### Maximum shift of a host atom and gap between filled and empty levels for a set of oxygen interstitials in crystals that contain nitrogen

The maximum shift of a host atom and gap between filled and empty levels in this table were calculated for 6 oxygen interstitials in crystals that contain nitrogen with GFN1-xTB. The calculations were run in tblite.

| crystal | crystal structure | defect | max. shift of a host atom (Å) | gap between filled and empty levels (eV) |
|---|---|---|---|---|
| B3P2N | Imm2 | O interstitial, cell of 31 atoms | 0.554 | 0.82 |
| Si5GeN8 | Pm | O interstitial, cell of 29 atoms | 0.164 | 3.95 |
| BN | Fmm2 | O interstitial, cell of 25 atoms | 0.230 | 3.71 |
| AlB5N6 | Cm | O interstitial, cell of 37 atoms | 0.879 | 1.62 |
| Si5SnN8 | R-3m | O interstitial, cell of 29 atoms | 0.515 | 1.63 |
| B6PN5 | P31m | O interstitial, cell of 37 atoms | 0.654 | 2.93 |

The gap between filled and empty levels and the maximum shift of a host atom tend to move in opposite directions: a larger gap between filled and empty levels usually comes with a smaller maximum shift of a host atom. For the O interstitial in AlB5N6 (gap between filled and empty levels 1.62 eV, maximum shift of a host atom 0.879 Å) and the O interstitial in B3P2N (gap between filled and empty levels 0.82 eV, maximum shift of a host atom 0.554 Å), the tendency fails: the larger gap between filled and empty levels belongs to the O interstitial in AlB5N6, yet its maximum shift of a host atom is larger. The O interstitial in AlB5N6 and the O interstitial in Si5SnN8 have nearly the same gap between filled and empty levels, 1.62 eV and 1.63 eV, but clearly different maximum shifts of a host atom, 0.879 Å and 0.515 Å.